# Crystals that contain molybdenum, with minimum optical phonon frequency, maximum zone-centre phonon frequency without LO shift and volume per atom

Given below are minimum optical phonon frequency, maximum zone-centre phonon frequency without LO shift and volume per atom of 9 crystals that contain molybdenum, as calculated with PET-OMAD-S using UPET 0.3.1.

```
crystal    structure  min. optical phonon at Γ (cm⁻¹)  max. phonon at Γ, no LO shift (cm⁻¹)  volume per atom (Å³)
W2Mo          I4/mmm                            143.8                                 247.7                  15.6
IrMoGe2         P2_1                             84.3                                 294.9                  14.8
Zr3Mo3Si2        R32                            110.8                                 298.9                  16.6
GaMoSi        P3_212                            112.7                                 348.1                  14.0
WMo7N8          P3m1                           -100.0                                 646.5                   9.8
TiMoSnC         Pmm2                           -101.4                                 652.9                  17.4
ZrMoO6          Pmm2                           -170.1                                 825.4                  15.5
MoSeO6        P6/mmm                           -198.2                                1007.2                  13.6
MoPbH2O6         R-3                          -1376.8                                1302.6                   9.4
```

Of all entries, W2Mo has the highest minimum optical phonon frequency (143.8 cm⁻¹) and MoPbH2O6 the lowest (-1376.8 cm⁻¹). Where the maximum zone-centre phonon frequency without LO shift is higher, the minimum optical phonon frequency is usually lower. Against this trend, the minimum optical phonon frequency of GaMoSi (112.7 cm⁻¹) is higher than that of IrMoGe2 (84.3 cm⁻¹), even though the maximum zone-centre phonon frequency without LO shift of GaMoSi (348.1 cm⁻¹) is higher than that of IrMoGe2 (294.9 cm⁻¹). Averaged over the 3 crystals that contain oxygen, the minimum optical phonon frequency is -581.7 cm⁻¹. Over the remaining crystals it is 41.7 cm⁻¹.

Negative frequencies in the table denote imaginary modes. They indicate that the structure is not stable in this form.